The maximum atomic spin moment and maximum gap near the Fermi level of the 19 point defects in crystals that contain oxygen in the following table are calculated values, obtained with r2SCAN as implemented in VASP.

| crystal | crystal structure | defect | max. spin moment of an atom (μB) | max. gap near the Fermi level (eV) |
|---|---|---|---|---|
| CaLi2SiO4 | I-42m | Ca vacancy, cell of 31 atoms | 0.28 | 6.1 |
| Mg2SiO4 | Cmc2_1 | Ga-doped, cell of 42 atoms | 0.15 | 5.4 |
| Si3GeO8 | C2 | Al-doped, cell of 48 atoms | 0.19 | 5.3 |
| Ba3Nb2O8 | R-3m | Hf-doped, cell of 26 atoms | 0.22 | 4.9 |
| ZrHfO4 | Pban | Y-doped, cell of 24 atoms | 0.07 | 4.7 |
| YGaO3 | Pnma | Cd-doped, cell of 40 atoms | 0.18 | 4.0 |
| ZnAl2O4 | spinel | Ag-doped, cell of 56 atoms | 0.41 | 3.8 |
| In2Si2O7 | C2/m | Ti-doped, cell of 44 atoms | 0.87 | 3.3 |
| Al3GaO6 | Cm | Al vacancy (site 2 of 3), cell of 29 atoms | 0.71 | 3.3 |
| La2TaNbO8 | P2 | La vacancy (site 2 of 2), cell of 23 atoms | 0.53 | 2.3 |
| MgZnGe2O6 | R3 | N-doped, cell of 40 atoms | 0.57 | 1.9 |
| SiGeO4 | C2 | Si vacancy, cell of 35 atoms | 0.72 | 1.8 |
| Ti4Bi2O11 | C2/m | Ge-doped, cell of 51 atoms | 0.35 | 1.4 |
| Mg3Zn5O8 | Cm | Ag-doped, cell of 32 atoms | 0.31 | 1.4 |
| LiVPO5 | Pnma | Mg-doped, cell of 32 atoms | 1.30 | 1.3 |
| MgZn3Cd2O6 | Cm | Cd vacancy (site 2 of 2), cell of 35 atoms | 0.31 | 1.1 |
| LiO | P6_3/mmc | N-doped, cell of 32 atoms | 0.47 | 1.0 |
| SnO2 | Pbcn | Sn vacancy, cell of 47 atoms | 0.71 | 0.9 |
| Sr2FeO3 | Immm | Fe vacancy, cell of 29 atoms | 3.47 | 0.6 |

- In general, a larger maximum atomic spin moment goes along with a smaller maximum gap near the Fermi level in this set.
- Ti-doped In2Si2O7 and the Cd vacancy in MgZn3Cd2O6 go against this: Ti-doped In2Si2O7 has the larger maximum atomic spin moment of the two (0.87 μB against 0.31 μB), yet its maximum gap near the Fermi level is larger (3.3 eV against 1.1 eV).
- A further exception concerns the Al vacancy in Al3GaO6 and Ge-doped Ti4Bi2O11: the Al vacancy in Al3GaO6 has the larger maximum atomic spin moment of the two, 0.71 μB against 0.35 μB, yet its maximum gap near the Fermi level is larger than that of Ge-doped Ti4Bi2O11, with 3.3 eV compared with 1.4 eV.